The table lists the maximum atomic spin moment and density of states near the Fermi level of 6 point defects in crystals that contain iron. All values were calculated with OFR2 in VASP. The geometries used here had been relaxed with r2SCAN first.

```
crystal	crystal structure	defect	max. spin moment of an atom (μB)	DOS within 0.4 eV of the Fermi level (states/eV per atom)
FeNi3	Cu3Au type	Pd-doped, cell of 32 atoms	3.0	0.83
FeCo2Si	Heusler	Ir-doped, cell of 32 atoms	2.9	0.88
Fe	bcc	Be-doped, cell of 32 atoms	2.5	0.96
Fe6Si	R-3m	Ru-doped, cell of 28 atoms	2.4	0.76
Fe5SiB2	I4/mcm	Al-doped, cell of 32 atoms	2.3	0.73
FeGe2	I4/mcm	Sb-doped, cell of 24 atoms	1.6	0.47
```

The density of states near the Fermi level mostly goes up with the maximum atomic spin moment. Pd-doped FeNi3 and Be-doped Fe run the other way. The maximum atomic spin moment of Pd-doped FeNi3, at 3.0 μB, is larger than the 2.5 μB of Be-doped Fe, yet the density of states near the Fermi level of Pd-doped FeNi3 is lower, at 0.83 states/eV per atom against 0.96 states/eV per atom. The largest maximum atomic spin moment belongs to Pd-doped FeNi3 (3.0 μB), the smallest maximum atomic spin moment to Sb-doped FeGe2 (1.6 μB).